Calculated Grüneisen parameter, volume per atom and heat capacity at 300 K of crystals that contain tungsten

The table below lists the Grüneisen parameter, volume per atom and heat capacity at 300 K of 11 crystals that contain tungsten, as calculated with PBEsol in Quantum ESPRESSO.

| crystal | Grüneisen parameter at 300 K | volume per atom (Å³) | isobaric heat capacity at 300 K (J/(K·mol of atoms)) |
|---|---|---|---|
| CaWO4 (I4_1/amd) | 0.87 | 14.89 | 19 |
| ZrW2 (cubic Laves) | 1.41 | 18.12 | 24 |
| WPbO4 (I4_1/a) | 1.43 | 14.77 | 20 |
| NbWMo2 (Heusler) | 1.56 | 15.83 | 24 |
| Al5W (P6_322) | 1.63 | 15.11 | 22 |
| TaW7 (Im-3m) | 1.66 | 15.86 | 24 |
| WMo (CsCl type) | 1.67 | 15.48 | 24 |
| NbW (CsCl type) | 1.68 | 16.44 | 24 |
| Ta7W (Im-3m) | 1.69 | 17.32 | 25 |
| Nb3W (Fm-3m) | 1.70 | 16.88 | 25 |
| KW3 (Fm-3m) | 2.31 | 17.22 | 25 |

Among these crystals, KW3 has the largest Grüneisen parameter and CaWO4 the smallest. In most cases, the crystals whose Grüneisen parameter is larger are also those whose heat capacity at 300 K is higher. Consider, as a counterexample, Al5W and ZrW2. The Grüneisen parameter is 1.63 for Al5W and 1.41 for ZrW2, whereas the heat capacity at 300 K is 22 J/(K·mol of atoms) and 24 J/(K·mol of atoms), so the heat capacity at 300 K of Al5W is lower despite its larger Grüneisen parameter.